Listed below are minimum optical phonon frequency and lattice parameter a of 13 crystals with the fluorite structure. All values were calculated with r2SCAN using VASP.

```
crystal,min. optical phonon at Γ (cm⁻¹),a (Å)
PtPb2,92,6.762
IrSn2,144,6.374
TiAl2,239,6.191
PbF2,115,5.919
AcH2,786,5.914
SrH2,625,5.860
PtSi2,257,5.766
NiW2,125,5.720
RuSi2,260,5.636
AmO2,343,5.373
ErH2,923,5.159
ZrH2,1037,4.799
TiH2,1112,4.410
```

Of all entries, PtPb2 has the largest lattice parameter a (6.762 Å) and TiH2 the smallest (4.410 Å). A higher minimum optical phonon frequency tends to go with a smaller lattice parameter a, with some exceptions.

AcH2 and NiW2 go against this tendency. The minimum optical phonon frequency of AcH2 is 786 cm⁻¹ and that of NiW2 is 125 cm⁻¹, but the lattice parameter a of AcH2, 5.914 Å, is larger than that of NiW2, 5.720 Å. Lattice parameter a values of 6.374 Å for IrSn2 and 5.919 Å for PbF2 give another exception: the lattice parameter a of IrSn2 is larger, although its minimum optical phonon frequency is higher (144 cm⁻¹ against 115 cm⁻¹). For the 5 crystals that contain hydrogen, the lattice parameter a averages 5.228 Å. The remaining crystals average 5.968 Å.